## Crystals of space group Cm, calculated density, volume per atom and formation energy

The density, volume per atom and formation energy of 11 crystals of space group Cm were calculated with r2SCAN, using VASP 6.6.1, and are given in the table. Mean atomic mass is taken from the formula alone. Some of these crystals exist only on paper, and calculations of this kind do not show which ones can be made.

| crystal | density (g/cm³) | volume per atom (Å³) | formation energy (eV/atom) | mean atomic mass (u) |
|---|---|---|---|---|
| Zn3CdHg2Se6 | 6.32 | 25.9 | -0.60 | 99 |
| TaNbAs4 | 8.75 | 18.1 | -0.58 | 96 |
| W3Si4Ge2 | 10.69 | 14.0 | -0.14 | 90 |
| Ni3RhRu | 10.71 | 11.8 | 0.08 | 76 |
| SiGe8Sn | 5.12 | 23.6 | 0.03 | 73 |
| Zr2SnPb3O9 | 8.18 | 14.4 | -2.39 | 71 |
| Zn6Se5S | 5.11 | 22.2 | -0.86 | 68 |
| Zr2HfN3 | 9.39 | 11.9 | -1.95 | 67 |
| LuScIn2N4 | 8.33 | 12.6 | -1.02 | 63 |
| TaNb3N5 | 8.68 | 11.3 | -1.29 | 59 |
| Si4Ge2Sn3C5 | 5.27 | 15.2 | 0.38 | 48 |

Crystals with a larger volume per atom mostly have a lower density, with some exceptions. Compare W3Si4Ge2 and TaNb3N5. W3Si4Ge2 has a larger volume per atom (14.0 Å³ vs 11.3 Å³), but its density is higher: 10.69 g/cm³ vs 8.68 g/cm³. The higher density of W3Si4Ge2 comes from heavier atoms (90 u on average, against 59 u for TaNb3N5), which more than make up for its larger volume per atom. Mean volume per atom: 11.9 Å³ for the 3 crystals that contain nitrogen, 18.1 Å³ for the others.